For 13 crystals of space group R-3m that contain oxygen, the table gives lattice parameter a, density and lattice thermal conductivity at 300 K. The values come from PET-MAD-S 1.6 calculations that I run in UPET.

```
crystal    a (Å)  density (g/cm³)  lattice thermal conductivity at 300 K (W/(m K))
CuScO2     3.215            4.591                                            26.79
LiAlO2     2.792            3.442                                            24.82
KYO2       3.467            4.119                                             7.49
Ba2AgClO2  4.231            4.771                                             3.05
MgO        2.959            3.574                                            18.33
KTlO2      3.448            7.273                                             4.66
LaOF       4.039            6.047                                             7.01
KScO2      3.216            3.522                                             9.51
KLaO2      3.709            4.704                                             4.80
RbTlO2     3.482            7.934                                             4.21
Ba2AuClO2  4.324            5.697                                             2.61
InCuO2     3.300            6.396                                            18.87
NaTlO2     3.365            8.047                                             5.65
```

Ba2AuClO2 has the lowest lattice thermal conductivity at 300 K, 2.61 W/(m K), and CuScO2 the highest, 26.79 W/(m K). I see a tendency for the lattice thermal conductivity at 300 K to be lower in crystals whose lattice parameter a is larger. LaOF and KTlO2 go against this: LaOF has the larger lattice parameter a (4.039 Å against 3.448 Å), yet its lattice thermal conductivity at 300 K is higher, 7.01 W/(m K) against 4.66 W/(m K). The mean lattice thermal conductivity at 300 K is 4.84 W/(m K) among the crystals that contain thallium (there are 3) and 12.33 W/(m K) among the others. With one element going down a group (NaTlO2 5.65 W/(m K), KTlO2 4.66 W/(m K), RbTlO2 4.21 W/(m K)), the lattice thermal conductivity at 300 K falls step by step.